For 9 crystals of space group P3m1 we calculated the densities of states near the Fermi level with MS2 in VASP 6.6.1, and the results are gathered in the table below. The geometries were taken from an earlier relaxation with rev-vdW-DF2. Note on the columns: the mean atomic mass follows from the formula alone and does not depend on the calculations.

```
crystal,mean atomic mass (u),DOS within 0.2 eV of the Fermi level (states/eV per atom)
ZrWSeS3,75.04,0.27
ReSnSe2S2,87.83,0.38
CdSiAsF,58.60,0.32
TaWTeSe3,121.55,0.60
ZrTaTeSe3,106.11,0.60
ReMoSeS3,76.22,0.46
RePbSe2S2,102.58,0.74
TaReTeSe3,121.95,0.84
WSnSeS3,79.62,0.19
```

On the whole, the mean atomic mass follows the density of states near the Fermi level: where the density of states near the Fermi level is higher, the mean atomic mass tends to be higher too. One exception to this is CdSiAsF, which has a higher density of states near the Fermi level than WSnSeS3 (0.32 states/eV per atom against 0.19 states/eV per atom), yet its mean atomic mass of 58.60 u is lower than the 79.62 u of WSnSeS3.

Looking at the density of states near the Fermi level, the values span from 0.19 states/eV per atom for WSnSeS3 to 0.84 states/eV per atom for TaReTeSe3. Taken as a group, the 3 crystals that contain tellurium have a mean density of states near the Fermi level of 0.68 states/eV per atom, the others one of 0.39 states/eV per atom.